**Crystals of three elements, calculated volume per atom, density of states near the Fermi level and density**

For 10 crystals of three elements, the volume per atom, density of states near the Fermi level and density were calculated with LDA+U, using VASP 6.6.1. The values are given in the table below. It should be noted that the mean atomic mass is taken from the formula rather than from the calculations.

```
crystal     structure  volume per atom (Å³)  DOS within 0.2 eV of the Fermi level (states/eV per atom)  density (g/cm³)  mean atomic mass (u)
DyPtBi   half-Heusler                 24.07                                                       2.50           13.030                 188.9
LuPtBi   half-Heusler                 23.22                                                       0.06           13.804                 193.0
LiTiTe2         P-3m1                 22.54                                                       0.28            5.709                  77.5
LiTiSe2         P-3m1                 17.57                                                       0.54            5.027                  53.2
PbSO           P4/nmm                 16.62                                                       0.69            8.502                  85.1
LiTiS2          P-3m1                 15.20                                                       0.46            3.248                  29.7
SnSO           P4/nmm                 15.13                                                       0.43            6.100                  55.6
MoSO           P4/nmm                 13.59                                                       0.53            5.866                  48.0
GeSO           P4/nmm                 13.09                                                       0.51            5.105                  40.2
LiTiO2          P-3m1                  9.05                                                       0.34            3.984                  21.7
```

- In this set, the density is highest for LuPtBi and lowest for LiTiS2, with values of 13.804 g/cm³ and 3.248 g/cm³.
- A higher density tends to go with a higher mean atomic mass in this table.
- An exception is found in SnSO and LiTiTe2: SnSO has the higher density of the two (6.100 g/cm³ against 5.709 g/cm³), yet its mean atomic mass is lower than that of LiTiTe2 (55.6 u against 77.5 u).
- The lower density of LiTiTe2 compared with SnSO results from the room taken up by its atoms: the volume per atom is 22.54 Å³ for LiTiTe2 against 15.13 Å³ for SnSO. The mean atomic mass of LiTiTe2 is in fact larger, but density is mass per volume, and the difference in volume is the greater effect.
- Along GeSO 5.105 g/cm³, SnSO 6.100 g/cm³, PbSO 8.502 g/cm³, where only one element moves down its group, each step is accompanied by a rise in the density.